## Surface energy and mean nearest-neighbour distance across films that contain tantalum

We calculate the surface energy and mean nearest-neighbour distance of 14 films that contain tantalum with PET-OMat-S, running UPET, and collect the results in this table.

| crystal | crystal structure | film | surface energy (J/m²) | mean nearest-neighbour distance (Å) |
|---|---|---|---|---|
| Ta2NbC3(10-10) | P-3m1 | 5.4 Å | 3.054 | 2.06 |
| TaNbN2(010) | Pmm2 | 7.3 Å | 2.668 | 2.15 |
| TiTa2Ru3(101) | P4/mmm | 5.8 Å | 2.533 | 2.55 |
| TaB2(11-20) | P6/mmm | 7.7 Å | 2.492 | 1.98 |
| ZrHf2Ta3N6(10-10) | P-62m | 9.2 Å | 2.122 | 2.14 |
| TaAl3(100) | I4/mmm | 3.9 Å | 1.846 | 2.66 |
| HfTaNbC3(010) | Imm2 | 9.0 Å | 1.309 | 2.19 |
| TaNb2C3(001) | I4/mmm | 20.2 Å | 1.222 | 2.20 |
| TaCrO4(110) | I4_1md | 4.7 Å | 1.107 | 1.90 |
| Ta4WC5(010) | Immm | 6.6 Å | 1.044 | 2.17 |
| TaAs2(100) | C2/m | 4.1 Å | 0.886 | 2.62 |
| Ta5As4(110) | I4/m | 13.8 Å | 0.871 | 2.64 |
| TaVO5(010) | P2_1/m | 7.4 Å | 0.525 | 1.79 |
| TaSeN(010) | P2_1/c | 8.6 Å | 0.513 | 2.17 |

TaVO5(010) shows the smallest mean nearest-neighbour distance (1.79 Å), while TaAl3(100) shows the largest (2.66 Å). In these data, the mean nearest-neighbour distance does not follow the surface energy in any clear way. TiTa2Ru3(101) and TaB2(11-20) match closely in surface energy (2.533 J/m² against 2.492 J/m²) and still differ clearly in mean nearest-neighbour distance (2.55 Å against 1.98 Å).